The maximum atomic spin moments in the following table are calculated values. They were obtained with r2SCAN in VASP for 11 crystals that contain aluminium. For the structure relaxation, PBE+U was used, which is not the method behind the values shown here. You do not need a calculation for the mean atomic mass: it is determined by the formula alone.

| crystal | structure | max. spin moment of an atom (μB) | mean atomic mass (u) |
|---|---|---|---|
| Al2Co2Bi2O9 | Pbam | 0.00 | 48.9 |
| Al2Co2Sb2O9 | Pbam | 0.00 | 37.3 |
| Al2Ni3O6 | Pnnm | 1.67 | 29.6 |
| KAl8Co3O17 | R3m | 0.00 | 24.3 |
| AlIn2Fe3O9 | Cmcm | 4.02 | 37.9 |
| AlNiAgF6 | P321 | 1.79 | 34.2 |
| Al7FeBi4O18 | P2 | 4.14 | 45.6 |
| CsAlFeF6 | Imma | 3.70 | 36.6 |
| AlGaNiO4 | Imma | 1.70 | 31.3 |
| V2Al2In2O9 | Pbam | 1.02 | 35.3 |
| Sr2Al3CoO8 | P2_1 | 2.99 | 31.7 |

For these crystals, knowing the mean atomic mass tells you little about the maximum atomic spin moment. If you split the table into the 3 crystals that contain iron and the rest, the mean maximum atomic spin moment is 3.95 μB for the first group and 1.15 μB for the second.